Calculated band gap, formation energy and volume per atom of crystals of space group C2/m that contain iodine

For 6 crystals of space group C2/m that contain iodine, we calculated the band gap, formation energy and volume per atom with rev-vdW-DF2 as implemented in VASP 6.6.1.

```
crystal  band gap (eV)  formation energy (eV/atom)  volume per atom (Å³)
FeNiI4            0.00                      -0.379                  29.8
CuI2              0.00                      -0.406                  30.8
InCuI4            0.00                      -0.609                  33.4
MnI2              1.08                      -0.675                  32.7
LiFeI4            0.00                      -0.750                  30.8
CdSnI4            1.55                      -0.835                  38.4
```

- The volume per atom is largest for CdSnI4 and smallest for FeNiI4.
- In most cases, the crystals with the larger volume per atom have the lower formation energy.
- The tendency does not hold for InCuI4 and LiFeI4. Although InCuI4 has a larger volume per atom, 33.4 Å³ compared with 30.8 Å³, its formation energy of -0.609 eV/atom is higher than the -0.750 eV/atom of LiFeI4.